I used GPAW 26.7.0 with WC to calculate the electron affinity, band gap and ionisation energy of 14 films with (0001) faces, and the table lists the results. The structures used here had previously been relaxed with PBE.

```
crystal         crystal structure                     film  electron affinity (eV)  band gap (eV)  ionisation energy (eV)
CsRb2Bi(0001)                   –  12 Å, Cs at the surface                    1.78            0.1                    1.93
Rb2KBi(0001)                    –   12 Å, K at the surface                    2.23            0.2                    2.40
Tl6TeO6(0001)                 R-3                   11.2 Å                    2.59            1.7                    4.29
AlGaO3(0001)                  R-3                    4.5 Å                    3.27            2.7                    6.01
SrCd2P2(0001)               P-3m1                   14.6 Å                    3.67            0.6                    4.27
Si(0001)                 P6_3/mmc          9.5 Å, H-capped                    3.80            0.8                    4.60
Si3N4(0001)                P6_3/m                    7.3 Å                    3.94            1.9                    5.80
Si5Se2O8(0001)                  –   9 Å, Se at the surface                    4.07            2.4                    6.43
Si5S2O8(0001)                   –    9 Å, S at the surface                    4.27            2.8                    7.12
Rh2O3(0001)                  R-3c                    7.0 Å                    4.62            0.3                    4.90
SiO2(0001)                      –    9 Å, O at the surface                    4.75            3.6                    8.40
GeO2(0001)                 P3_221                    9.6 Å                    4.77            3.4                    8.15
Ge3N4(0001)                P6_3/m                    7.8 Å                    5.29            0.7                    5.97
SnO2(0001)                 P3_221                   10.6 Å                    5.79            1.7                    7.51
```

Where one crystal has a larger band gap than another, its ionisation energy is in most cases higher too. The tendency does not hold for AlGaO3(0001) and SnO2(0001). The band gap is 2.7 eV for AlGaO3(0001) and 1.7 eV for SnO2(0001), so it is larger for AlGaO3(0001), whereas the ionisation energy of AlGaO3(0001) (6.01 eV) is lower than that of SnO2(0001) (7.51 eV). Averaged over the 8 crystals that contain oxygen, the ionisation energy is 6.60 eV. For the rest of the table, the mean is 4.16 eV. Of the crystals in the table, SiO2(0001) has the highest ionisation energy (8.40 eV) and CsRb2Bi(0001) the lowest (1.93 eV).